**A table of bulk modulus and maximum zone-centre phonon frequency without LO shift for crystals of space group Cmmm**

Using UPET 0.3.1 at the PET-OMat-S level, the bulk modulus and maximum zone-centre phonon frequency without LO shift were worked out for 13 crystals of space group Cmmm, as the table shows.

| crystal | bulk modulus (GPa) | max. phonon at Γ, no LO shift (cm⁻¹) |
|---|---|---|
| MnFeNiPt | 68.9 | 285 |
| MgNiF4 | 99.5 | 501 |
| NbTeO | 117.1 | 480 |
| BiSbO4 | 138.7 | 657 |
| Al8Ni5Cu2Ru | 153.5 | 380 |
| Fe2CoNi | 153.7 | 298 |
| AgMo | 162.6 | 198 |
| Mn2Co2N | 164.2 | 559 |
| NbFeO4 | 184.4 | 769 |
| Al3PtRu2 | 194.6 | 340 |
| TiNbCr2O8 | 200.8 | 755 |
| ZrHf3N4 | 249.9 | 516 |
| WMo | 271.2 | 240 |

The highest bulk modulus belonged to WMo (271.2 GPa), the lowest to MnFeNiPt (68.9 GPa). There was no obvious pattern connecting the maximum zone-centre phonon frequency without LO shift to the bulk modulus in this set. Among the 4 crystals that contain nickel, the bulk modulus averaged 118.9 GPa, against 187.1 GPa among the rest.